## Elastic constant C13 and bulk modulus across a set of crystals of space group P-6m2

For 10 crystals of space group P-6m2, the elastic constant C13 and bulk modulus were calculated with PET-OMAD-S using UPET 0.3.1, and the results are collected in the following table.

| crystal | C13 (GPa) | bulk modulus (GPa) |
|---|---|---|
| LuMg6Hf | 18.0 | 47.68 |
| Ba2Ag2CS | 33.4 | 54.00 |
| Ti4AlInN2 | 84.7 | 141.82 |
| HfGaHg | 83.6 | 116.25 |
| MgBe3 | 33.7 | 74.78 |
| CdPt2Sn | 94.3 | 124.55 |
| La2ZnPtGe2 | 50.5 | 80.70 |
| NiRh3 | 188.1 | 272.72 |
| Sc2Cd2P2C | 45.3 | 92.43 |
| Ta3MoN4 | 189.4 | 325.50 |

The bulk modulus ranges from 47.68 GPa for LuMg6Hf to 325.50 GPa for Ta3MoN4. Sorting the crystals by bulk modulus reveals a general tendency for the elastic constant C13 to be higher where the bulk modulus is higher. A counterexample is provided by Ti4AlInN2, whose bulk modulus of 141.82 GPa is higher than the 124.55 GPa of CdPt2Sn, while its elastic constant C13 of 84.7 GPa is lower than that of CdPt2Sn, which is 94.3 GPa.